**Calculated density of states near the Fermi level, maximum atomic spin moment and degree of spin polarisation near the Fermi level of crystals of space group P4/mmm**

For 9 crystals of space group P4/mmm, the table gives the density of states near the Fermi level, maximum atomic spin moment and degree of spin polarisation near the Fermi level obtained from LAK calculations in VASP 6.6.1. Relaxation of the crystal structures had been done beforehand with PBEsol. Mean atomic masses in the table follow directly from the formulas and are not results of the calculations.

```
crystal,DOS within 0.2 eV of the Fermi level (states/eV per atom),max. spin moment of an atom (μB),mean atomic mass (u),degree of spin polarisation (%)
Nd2NiSnO6,0.46,2.9,56.19,100.0
MnFe4Co3,0.32,3.0,56.89,16.8
LaMg2Mn,0.85,4.1,60.61,5.2
DyYN2,1.14,4.7,69.86,96.3
Al5CoW2,0.26,1.8,70.19,63.1
Sr2Ir2O5,0.29,1.0,71.07,77.5
Fe4Co3Pt,0.39,3.2,74.41,39.5
Mn2Co5Pt,0.67,3.3,74.95,54.1
CoNiW2,0.75,1.8,121.33,13.1
```

Taken over the whole table, a larger maximum atomic spin moment is mostly found together with a higher density of states near the Fermi level. The tendency does not hold for CoNiW2 and Fe4Co3Pt. Of the two, CoNiW2 has the higher density of states near the Fermi level (0.75 states/eV per atom against 0.39 states/eV per atom), while its maximum atomic spin moment is smaller: 1.8 μB against 3.2 μB. Of all entries, DyYN2 shows the largest maximum atomic spin moment and Sr2Ir2O5 the smallest, with 4.7 μB and 1.0 μB respectively.